Listed below are the ionisation energy and surface energy of 9 films with (001) faces, as calculated using AM05 and the SIESTA code.

| crystal | crystal structure | film | ionisation energy (eV) | surface energy (J/m²) |
|---|---|---|---|---|
| ZrHfO4(001) | P2_1 | 10.5 Å | 3.5 | 2.6 |
| AgAsO2(001) | C2 | 6.3 Å | 5.0 | 0.3 |
| MgS(001) | rock salt | 12.9 Å | 5.3 | 0.5 |
| RbF(001) | rock salt | 17.2 Å | 5.3 | 0.2 |
| NaBr(001) | rock salt | 11.9 Å | 6.2 | 0.1 |
| PbF2(001) | Pnma | 7.8 Å | 6.4 | 0.2 |
| YNbO4(001) | P2/c | 10.5 Å | 6.9 | 1.0 |
| RbReO4(001) | I4_1/a | 16.2 Å | 7.3 | 0.1 |
| Ta2ZnO6(001) | P4_2/mnm | 4.6 Å | 7.9 | 2.7 |

We find no systematic dependence of the surface energy on the ionisation energy among these crystals.